Crystals that contain indium: effective electron mass and minimum direct gap from calculation

Using CP2K 2026.2, the effective electron mass and minimum direct gap of the 11 crystals that contain indium collected in this table were computed with rev-vdW-DF2. Before these calculations, the structures had been relaxed with r2SCAN. The mean atomic mass is not a calculated result but follows directly from the chemical formula.

```
crystal                electron mass (mₑ)  minimum direct gap (eV)  mean atomic mass (u)
Sc3AlInN5 (R3m)                     0.475                      1.6                  34.7
Sc3InN4 (C2/c)                      0.415                      1.1                  38.2
In2SiF6 (Fm-3m)                     0.528                      3.8                  41.3
Sc3Al2InN6 (C2)                     0.471                      1.7                  32.3
ScInN2 (Pmmn)                       0.857                      1.9                  46.9
Sc5InN6 (Cm)                        0.545                      1.8                  35.3
GaInS3 (C2/m)                       0.115                      0.6                  56.1
Cs3RbLi2In2Br12 (R3m)               0.506                      2.1                  84.3
Cs3RbLi2In2I12 (R3m)                0.408                      1.0                 112.5
Cs3RbLi2In2F12 (R3m)                0.671                      5.4                  47.8
In2Sn2O7 (Fd-3m)                    0.138                      0.6                  52.6
```

Crystals with a larger minimum direct gap tend to have a larger effective electron mass as well. Compared with ScInN2, In2SiF6 has a larger minimum direct gap (3.8 eV vs. 1.9 eV) and still a smaller effective electron mass (0.528 mₑ vs. 0.857 mₑ), contrary to the trend. A further counterexample is given by Cs3RbLi2In2Br12 relative to Sc5InN6. Here the larger minimum direct gap belongs to Cs3RbLi2In2Br12 (2.1 eV vs. 1.8 eV), and yet Cs3RbLi2In2Br12 has a smaller effective electron mass, 0.506 mₑ as opposed to 0.545 mₑ.